### Elastic constant C33, Young's modulus, bulk modulus and elastic constant C44 of crystals that contain aluminium

For 10 crystals that contain aluminium I have put together the elastic constant C33, Young's modulus, bulk modulus and elastic constant C44 below. None of these numbers are measured. They come from PET-MAD-S 1.6 calculations run in UPET 0.3.1.

```
crystal      structure  C33 (GPa)  Young's modulus (GPa)  bulk modulus (GPa)  C44 (GPa)
AlGaIn2Sb4         R3m       87.0                     59                  45         21
AlIn3Sb2As2        R3m      100.9                     63                  51         22
Al3SbAsP          P3m1      135.1                     91                  64         33
Al3Ga4InAs8       P3m1      141.6                     95                  65         31
LiZnAlF6          P312      152.3                    128                  98         54
Al2Ga2InP5         R3m      159.1                    110                  76         38
TaAl5           P6_322      249.1                    161                 107         74
Al5RhW2         P4/mmm      295.8                    206                 166         87
TiAlMo2C2     P6_3/mmc      297.5                    269                 185        129
Sc3AlN4         I4/mmm      441.1                    402                 210        185
```

The Young's modulus ranges from 59 GPa for AlGaIn2Sb4 up to 402 GPa for Sc3AlN4. Ranking these crystals by bulk modulus gives the same ranking as by Young's modulus, without a single exception. Averaged over the 4 crystals that contain indium, the Young's modulus is 82 GPa. For the remaining crystals the mean is 210 GPa. These calculations say nothing about whether every one of these crystals can be synthesised, and some exist only on paper.